The maximum atomic spin moment and density of states near the Fermi level below were calculated for 8 films that contain tantalum with PBE, using SIESTA 5.4.2.

```
crystal          crystal structure                     film  max. spin moment of an atom (μB)  DOS within 0.2 eV of the Fermi level (states/eV per atom)
TiTaCoRu(110)                 P4mm                    4.4 Å                              0.00                                                      0.788
TiTaO4(100)                  I-4m2                    3.9 Å                              0.28                                                      0.489
Ta3Mo2N5(10-10)                  –   8 Å, Mo at the surface                              0.33                                                      0.653
Ti4Ta2Ni3(111)                   –  10 Å, Ta at the surface                              0.46                                                      1.573
TiTa2VSi4(100)                   –    7 Å, V at the surface                              1.29                                                      0.808
TaVO4(010)                    Cmmm                    6.7 Å                              1.81                                                      0.500
Ta5Fe4Ni6(110)                   –  11 Å, Fe at the surface                              2.15                                                      0.878
TaFeN2(11-20)                P-6m2                    4.4 Å                              3.17                                                      0.608
```

Maximum atomic spin moment ranges from 0.00 μB for TiTaCoRu(110) to 3.17 μB for TaFeN2(11-20). No clear link between density of states near the Fermi level and maximum atomic spin moment appears here. The 4 crystals that contain titanium have a mean maximum atomic spin moment of 0.51 μB. The others average 1.86 μB.